The table below collects the transverse speed of sound and longitudinal speed of sound for 13 crystals of space group Pm-3m, computed with PET-OMAD-S in UPET. As for the mean atomic mass, that's read straight off the formula rather than computed.

| crystal | mean atomic mass (u) | transverse speed of sound (km/s) | longitudinal speed of sound (km/s) |
|---|---|---|---|
| Zr3HfN4 | 64 | 4.0 | 6.95 |
| Lu3TiN4 | 79 | 3.9 | 6.10 |
| Mg8SiGe3 | 37 | 3.6 | 5.90 |
| Sc3InO | 53 | 3.4 | 5.89 |
| La4SeS3 | 91 | 2.2 | 4.83 |
| K4H3Cl | 24 | 2.6 | 4.57 |
| Sr3PbS4 | 75 | 2.5 | 4.43 |
| Ba3CdF8 | 56 | 2.0 | 4.32 |
| Sc4BiSb3 | 94 | 2.4 | 4.27 |
| CsK3F4 | 41 | 2.1 | 3.84 |
| KNa3Br4 | 53 | 1.9 | 3.32 |
| RbK3Br4 | 65 | 1.6 | 2.90 |
| Rb3KI4 | 100 | 1.2 | 2.20 |

Most of the time, the crystal with the higher longitudinal speed of sound is also the one with the higher transverse speed of sound. One exception is La4SeS3 against Sr3PbS4: La4SeS3 has the higher longitudinal speed of sound (4.83 km/s against 4.43 km/s), yet its transverse speed of sound is lower, 2.2 km/s against 2.5 km/s. Nothing in the table has a transverse speed of sound above that of Zr3HfN4, 4.0 km/s, or below that of Rb3KI4, 1.2 km/s.